For 10 crystals that contain barium we calculated the effective electron mass and density with PBEsol in SIESTA, and the table collects those values. The mean atomic mass is set by the formula alone, and the calculations don't enter into it.

| crystal | structure | mean atomic mass (u) | electron mass (mₑ) | density (g/cm³) |
|---|---|---|---|---|
| BaTe | rock salt | 132 | 0.31 | 5.26 |
| Ba3Ga2O6 | I4/mmm | 59 | 0.32 | 6.33 |
| Ba2TaAlO6 | P4/mmm | 58 | 0.40 | 7.51 |
| BaIF | P4/nmm | 94 | 0.43 | 5.59 |
| BaSrHf2O6 | Fm-3m | 68 | 0.45 | 8.00 |
| BaSrTiSnO6 | F-43m | 49 | 0.46 | 6.20 |
| BaTiO3 | cubic perovskite | 47 | 0.54 | 6.15 |
| Ba2ZrTiO6 | P4/mmm | 51 | 0.57 | 6.20 |
| BaTiO3 | R3m | 47 | 0.89 | 6.05 |
| BaSrO4 | Amm2 | 48 | 1.11 | 4.24 |

For effective electron mass, the two ends are BaSrO4 at 1.11 mₑ and BaTe at 0.31 mₑ. A crystal with a larger effective electron mass here usually has a lower mean atomic mass, though it isn't a strict rule. Not every crystal fits, though. BaIF has an effective electron mass of 0.43 mₑ against 0.32 mₑ for Ba3Ga2O6, but its mean atomic mass, at 94 u, is higher than the 59 u of Ba3Ga2O6.